Using revTPSS within VASP, we calculated the lattice parameter a and density of states at the Fermi level of 8 crystals with the bcc structure. The results are collected in the table.

| crystal | a (Å) | DOS at the Fermi level (states/eV per atom) |
|---|---|---|
| In | 3.71 | 0.5 |
| Nb | 3.30 | 1.5 |
| Ta | 3.29 | 1.3 |
| Au | 3.25 | 0.3 |
| Ti | 3.21 | 2.1 |
| Mo | 3.15 | 0.6 |
| W | 3.14 | 0.4 |
| Fe | 2.80 | 0.9 |

Among the crystals considered, In has the largest lattice parameter a (3.71 Å), while Fe has the smallest (2.80 Å). No consistent trend connects the density of states at the Fermi level with the lattice parameter a in the present data.